Calculated distance to the site's neighbours and change in volume per atom of point defects in crystals that contain silicon

For each of 10 point defects in crystals that contain silicon the table gives distance to the site's neighbours and change in volume per atom from LDA calculations run in GPAW.

| crystal | crystal structure | defect | mean distance to neighbours (Å) | change in volume (%) |
|---|---|---|---|---|
| SiGe3 | C2/m | P-doped, +1% biaxial strain in the (11-20) plane, cell of 32 atoms | 2.43 | −0.08 |
| SiO2 | P4_12_12 | 25% B | 1.45 | −12.27 |
| Si3N4 | I-43d | C-doped, cell of 28 atoms | 1.81 | 1.16 |
| HfTiSi4 | Amm2 | 25% Ga | 2.65 | 2.25 |
| PdPtSi2 | Pmc2_1 | 25% As, +2.4% biaxial strain in the (010) plane | 2.67 | 2.03 |
| VSi2 | P6_222 | 16.7% Ge | 2.57 | 2.23 |
| Si5Ge3 | P-43m | N-doped, cell of 32 atoms | 2.05 | −3.35 |
| NbSi2C3 | P3m1 | 16.7% B | 2.06 | 1.80 |
| Si11Ge | P3m1 | As-doped, cell of 36 atoms | 2.42 | 0.28 |
| HfSiO4 | I4_1/amd | Zr-doped, cell of 36 atoms | 2.17 | 0.15 |

Crystals with a larger change in volume per atom tend to have a larger distance to the site's neighbours. Not every pair fits. Although the change in volume per atom of C-doped Si3N4 is larger than that of P-doped SiGe3 (1.16 %, −0.08 %), its distance to the site's neighbours, 1.81 Å, is smaller than the 2.43 Å of P-doped SiGe3. HfTiSi4 with 25% Ga has the largest change in volume per atom in the table (2.25 %), and SiO2 with 25% B has the smallest change in volume per atom (−12.27 %).